The table below lists the volume per atom and minimum optical phonon frequency of 8 crystals of three elements. I calculated all values with GFN1-xTB in tblite.

```
crystal	volume per atom (Å³)	min. optical phonon at Γ (cm⁻¹)
Ti3VC4 (I4/mmm)	9.3	248.0
Ga3As2P (P3m1)	23.5	46.8
B3AsP2 (I-4m2)	12.3	191.1
Si4SnC7 (P-6)	13.3	-133.5
ZrTi6N7 (C2/m)	9.2	126.7
Ga2AsP (P-4m2)	23.2	75.9
Si3Ge4Sn (Pmm2)	24.1	47.1
Ti2CN (P4/mmm)	9.5	225.8
```

Crystals with a higher minimum optical phonon frequency mostly have a smaller volume per atom. Compare Si3Ge4Sn with Si4SnC7. Although Si3Ge4Sn has the higher minimum optical phonon frequency, 47.1 cm⁻¹ against -133.5 cm⁻¹, its volume per atom of 24.1 Å³ is larger than that of Si4SnC7, 13.3 Å³. The volume per atom ranges from 9.2 Å³ for ZrTi6N7 to 24.1 Å³ for Si3Ge4Sn. Before reading the table, keep in mind that a negative frequency is my way of recording an imaginary one. If a structure shows an imaginary frequency, it is not stable in this form.